# Crystals of space group Pm that contain silicon, with minimum optical phonon frequency and longitudinal speed of sound

This table holds calculated minimum optical phonon frequency and longitudinal speed of sound for 16 crystals of space group Pm that contain silicon. The method is PET-MAD-S 1.6, and the program is UPET 0.3.1.

```
crystal      min. optical phonon at Γ (cm⁻¹)  longitudinal speed of sound (km/s)
ZrHfTaSi                                49.3                               4.316
Si5Sn7                                  39.2                               4.403
ZrHfPdSi                                87.5                               4.655
Pt3IrSi4                                35.2                               4.684
Pd3PtSi2Ge2                             67.1                               4.823
ZrPd3Si3Ge                              56.4                               4.880
Ti2PtIrSi4                              40.4                               4.913
Hf3TaSi3Ge                              98.4                               4.967
Ti2PtMoSi4                              88.7                               5.722
TiVSiGe                                 85.5                               5.854
Zr3TaSi3Ge                             110.1                               5.937
Ti3TaSi4                               136.4                               6.824
Ti3NbSi4                               159.8                               7.657
Ti3VSi4                                170.0                               7.971
NbSiC2                                  85.9                               8.143
TiSi2Ge3N8                             115.1                               8.239
```

The longitudinal speed of sound ranges from 4.316 km/s for ZrHfTaSi up to 8.239 km/s for TiSi2Ge3N8. Crystals with a higher minimum optical phonon frequency mostly have a higher longitudinal speed of sound too. Compare ZrHfPdSi and Ti2PtIrSi4. The minimum optical phonon frequency of ZrHfPdSi is higher, 87.5 cm⁻¹ against 40.4 cm⁻¹, but its longitudinal speed of sound is lower: 4.655 km/s against 4.913 km/s.